We calculated the density and mean nearest-neighbour distance of 16 crystals of space group Cmcm with LDA, using Quantum ESPRESSO, and collected the results in the table below. No calculation was needed for the mean atomic mass. It is fixed by each formula.

\begin{tabular}{lrrr}
\hline
crystal & density (g/cm³) & mean atomic mass (u) & mean nearest-neighbour distance (Å) \\
\hline
BaFe2Se3 & 6.53 & 81.0 & 2.4087 \\
YGe & 6.27 & 80.8 & 2.7685 \\
YGa & 5.89 & 79.3 & 2.7671 \\
MoSiGe & 7.90 & 65.6 & 2.6026 \\
InBiO4 & 7.32 & 64.6 & 2.0204 \\
ZrSi & 5.86 & 59.7 & 2.5612 \\
YSi & 4.72 & 58.5 & 2.6830 \\
ZrSi2 & 5.09 & 49.1 & 2.5493 \\
LiAgS & 4.75 & 49.0 & 2.3694 \\
AlMoB & 6.59 & 44.6 & 2.1347 \\
MgSn2O5 & 5.57 & 42.7 & 2.0027 \\
Ti3O5 & 4.22 & 27.9 & 1.8997 \\
CoHO2 & 5.24 & 23.0 & 1.5377 \\
CaSO4 & 2.89 & 22.7 & 1.6098 \\
CrHO2 & 4.35 & 21.3 & 1.5797 \\
MgSO4 & 3.14 & 20.1 & 1.5595 \\
\hline
\end{tabular}

The range of mean nearest-neighbour distance runs from 1.5377 Å for CoHO2 up to 2.7685 Å for YGe. Crystals with a higher mean atomic mass tend to have a larger mean nearest-neighbour distance as well. BaFe2Se3 and YSi are an exception. BaFe2Se3 has a higher mean atomic mass than YSi (81.0 u and 58.5 u), but a smaller mean nearest-neighbour distance (2.4087 Å and 2.6830 Å). Another exception is InBiO4 compared with ZrSi2. Its mean atomic mass is higher, 64.6 u against 49.1 u. Its mean nearest-neighbour distance, at 2.0204 Å, is nonetheless smaller than that of ZrSi2, at 2.5493 Å. MoSiGe and InBiO4 are almost level in mean atomic mass, at 65.6 u and 64.6 u. In mean nearest-neighbour distance they are well apart, at 2.6026 Å and 2.0204 Å.